The values below are calculated with r2SCAN in VASP 6.6.1 and cover the density and band gap of 15 crystals that contain tellurium. Only the mean atomic mass derives from the formula itself, not from the calculations.

\begin{tabular}{lrrrr}
\hline
crystal & structure & mean atomic mass (u) & density (g/cm³) & band gap (eV) \\
\hline
Hg2TeSe & R3m & 151.9 & 7.74 & 0.00 \\
HfTiTe4 & P-4m2 & 122.8 & 7.07 & 0.00 \\
In2CdTe4 & I-42m & 121.8 & 5.59 & 1.00 \\
PdTe & zinc blende & 117.0 & 7.22 & 0.00 \\
Ge2Sb2Te4Se & Cm & 108.7 & 5.78 & 0.29 \\
Zn2Cd3Te4Se & I-4m2 & 105.7 & 5.63 & 1.16 \\
MgZn2CdTe4 & Cm & 97.2 & 5.14 & 1.77 \\
LiSbTe2 & P-3m1 & 96.0 & 5.55 & 0.86 \\
V3Te4 & P6\_3/m & 94.7 & 6.70 & 0.00 \\
Zn3PtTeSe3 & P4/mmm & 94.5 & 8.00 & 0.00 \\
FeTe & NiAs type & 91.7 & 7.63 & 0.00 \\
MgZn3Te4 & Amm2 & 91.4 & 5.09 & 1.79 \\
Y4P2Te3 & P-6m2 & 88.9 & 4.77 & 0.00 \\
Mg2GaCuTe4 & I-42m & 86.5 & 4.72 & 1.26 \\
MoTeO6 & P4mm & 39.9 & 4.91 & 0.96 \\
\hline
\end{tabular}

The data show a broad trend in which the band gap is smaller where the density is higher. The tendency does not hold for Zn2Cd3Te4Se and Y4P2Te3. With a density of 5.63 g/cm³, Zn2Cd3Te4Se exceeds Y4P2Te3 (4.77 g/cm³) in this respect, but its band gap of 1.16 eV is larger than that of Y4P2Te3, which is 0.00 eV.

Crystals that contain magnesium, 3 in number, reach a mean band gap of 1.61 eV, while the others reach 0.36 eV. Y4P2Te3 and Mg2GaCuTe4 have nearly the same density (4.77 g/cm³ and 4.72 g/cm³), but their band gap differs clearly (0.00 eV against 1.26 eV).